Calculated energy above the bulk and density of states near the Fermi level of sheets that contain hafnium

In this exercise we examine 9 sheets that contain hafnium. The table reports their energy above the bulk and density of states near the Fermi level, each calculated with rev-vdW-DF2 as implemented in VASP.

```
crystal	form	energy above the bulk (J/m²)	DOS within 0.2 eV of the Fermi level (states/eV per atom)
Hf2TeSeS2	2 layers	0.32	0.14
HfSnTe2S2	single layer	0.31	0.15
HfSnTe2Se2	single layer	0.30	0.21
HfSnSe4	single layer	0.31	0.22
HfTeSe	2 layers	0.35	0.23
HfPtTe2S2	single layer	0.38	0.31
ZrHfTaS6	2 layers	0.37	0.33
HfTaTe4	3 layers	0.40	0.53
HfVTe2S2	single layer	0.41	0.63
```

A higher energy above the bulk is generally accompanied by a higher density of states near the Fermi level in this table. The tendency does not hold in every case. Compare Hf2TeSeS2 and HfSnTe2Se2: the former has the higher energy above the bulk (0.32 J/m² against 0.30 J/m²), but its density of states near the Fermi level is lower (0.14 states/eV per atom against 0.21 states/eV per atom). The mean density of states near the Fermi level is 0.20 states/eV per atom among the 4 crystals that contain selenium and 0.39 states/eV per atom among the rest.